**Results for density of states near the Fermi level, interlayer binding energy, mean nearest-neighbour distance and work function of sheets that contain sulfur**

In the table that follows, 6 sheets that contain sulfur are listed together with their density of states near the Fermi level, interlayer binding energy, mean nearest-neighbour distance and work function, as calculated with PBE+D3(BJ) in GPAW 26.7.0.

| crystal | form | DOS within 0.2 eV of the Fermi level (states/eV per atom) | binding energy of the two layers (J/m²) | mean nearest-neighbour distance (Å) | work function (eV) |
|---|---|---|---|---|---|
| HfTeS | parallel, S over Te | 0.323 | 0.28 | 2.665 | 5.2 |
| TaS2 | parallel, S over a hollow | 0.738 | 0.52 | 2.470 | 5.9 |
| Ta2SiS2 | turned 180°, S over S | 0.346 | 0.38 | 2.504 | 5.1 |
| NbS2 | parallel, S over a deeper S | 0.578 | 0.57 | 2.468 | 5.4 |
| B2TeS2 | parallel, S over S | 0.289 | 0.32 | 2.044 | 3.7 |
| VS2 | turned 180°, S over V | 0.347 | 0.54 | 2.349 | 6.0 |

Of all entries, the interlayer binding energy of NbS2 is the highest, with 0.57 J/m². The interlayer binding energy of HfTeS is the lowest, with 0.28 J/m². As a rule, though not without exceptions, the crystals with the higher densities of states near the Fermi level are also those with the higher interlayer binding energies. The tendency does not hold for HfTeS and B2TeS2. Here HfTeS has the higher density of states near the Fermi level (0.323 states/eV per atom, against 0.289 states/eV per atom for B2TeS2), but its interlayer binding energy, 0.28 J/m², is lower than the 0.32 J/m² found for B2TeS2. Although Ta2SiS2 and VS2 hardly differ in the density of states near the Fermi level, at 0.346 states/eV per atom and 0.347 states/eV per atom, a clear difference is seen in the interlayer binding energy, at 0.38 J/m² and 0.54 J/m².